The table below lists the calculated substitution energy and density of states near the Fermi level of 20 point defects in crystals that contain iridium. All values were obtained with PBEsol in Quantum ESPRESSO.

```
crystal,crystal structure,defect,substitution energy (eV),DOS within 0.4 eV of the Fermi level (states/eV per atom)
PtIrO4,Cmmm,"Cl-doped, cell of 24 atoms",2.93,0.541
Ti2PtIrSi4,Pm,"Zr-doped, cell of 32 atoms",0.05,0.459
PdIr2,I4/mmm,"In-doped, −0.8% biaxial strain in the (001) plane, cell of 27 atoms",-0.13,1.135
TiIr3,Cu3Au type,"Mn-doped, cell of 32 atoms",2.46,0.731
Al4CuIr,I422,"Ga-doped, cell of 24 atoms",0.28,0.406
IrRuO4,Cmmm,"Nb-doped, cell of 24 atoms",-5.15,0.515
YIr2,cubic Laves,"Cu-doped, cell of 24 atoms",0.50,0.680
Al5Rh4Ir,P4/m,"Hg-doped, cell of 30 atoms",2.72,0.253
PtIr,Pmmn,"Au-doped, cell of 32 atoms",0.73,1.156
Al3Cu2Ir,Cmmm,"Cd-doped, cell of 24 atoms",0.85,0.242
CaIr2,cubic Laves,"Ni-doped, cell of 24 atoms",0.07,0.856
IrMo3,Pm-3n,"Au-doped, cell of 32 atoms",1.03,1.051
Ti6AuIr,Pm-3,"Pd-doped, cell of 32 atoms",0.10,1.194
AlCuIr,Pmmm,"Ag-doped, cell of 24 atoms",0.34,0.356
IrO2,Pa-3,"P-doped, cell of 24 atoms",1.78,0.581
Ni3IrSi3Ge,Pm,"Ga-doped, cell of 32 atoms",0.33,0.289
Al3Ir,Cu3Au type,"Ni-doped, cell of 32 atoms",0.99,0.295
Ir,fcc,"Cu-doped, cell of 27 atoms",0.79,0.957
RhIr3O8,Cmmm,"Cl-doped, cell of 24 atoms",2.83,0.489
Ti3IrSi4,Pm,"Ge-doped, cell of 32 atoms",0.47,0.563
```

The highest substitution energy in the table belongs to Cl-doped PtIrO4, at 2.93 eV, and the lowest to Nb-doped IrRuO4, at −5.15 eV. Comparing the density of states near the Fermi level with the substitution energy across the table reveals no consistent pattern. All defects considered are neutral. Their energies are given for atoms exchanged with the pure elements.